Band gap and formation energy computed for crystals that contain scandium

For 15 crystals that contain scandium, the table reports band gap and formation energy as obtained from calculations with PBE. These calculations were carried out in SIESTA. Mean atomic masses are fixed by the composition. They do not depend on the calculations. Measured band gaps are usually larger than those obtained with PBE.

| crystal | structure | band gap (eV) | formation energy (eV/atom) | mean atomic mass (u) |
|---|---|---|---|---|
| Sc4Al2GaInO12 | R3 | 3.69 | -2.9150 | 30.5 |
| MgSc4ZnO8 | F-43m | 3.57 | -3.1848 | 28.4 |
| SrScGaO4 | I4mm | 3.11 | -2.6608 | 38.0 |
| ScAlInBiO6 | R3 | 3.03 | -2.1912 | 49.2 |
| Na3ScI4F2 | I4/mmm | 2.52 | -2.0516 | 66.0 |
| ScGa3O6 | Cm | 2.38 | -2.2030 | 35.0 |
| Li2ScBiS4 | C2/m | 1.68 | -1.3304 | 49.5 |
| Sc2PbSe4 | Pnma | 1.22 | -1.4398 | 87.6 |
| Y2Sc3Ga2N7 | Imm2 | 0.76 | -1.4351 | 39.3 |
| YScInN3 | I4mm | 0.64 | -1.2579 | 48.5 |
| Sc2InBN4 | Cmmm | 0.00 | -0.6305 | 33.9 |
| ScCrC2 | P6_3/mmc | 0.00 | -0.4384 | 30.2 |
| YSc6N7 | Immm | 0.00 | -2.1325 | 32.6 |
| ScNbSi2 | Pmn2_1 | 0.00 | -0.7528 | 48.5 |
| Sc2GaInSe6 | P-3m1 | 0.00 | -0.9677 | 74.8 |

At -0.4384 eV/atom, the formation energy of ScCrC2 is the highest in the set. At -3.1848 eV/atom, that of MgSc4ZnO8 is the lowest. The data show a tendency for the formation energy and the band gap to move in opposite directions. A crystal with a higher formation energy mostly has a smaller band gap. Li2ScBiS4 runs against this tendency when compared with YSc6N7. Its formation energy is higher, with -1.3304 eV/atom as opposed to -2.1325 eV/atom. Its band gap, however, is larger, with 1.68 eV as opposed to 0.00 eV.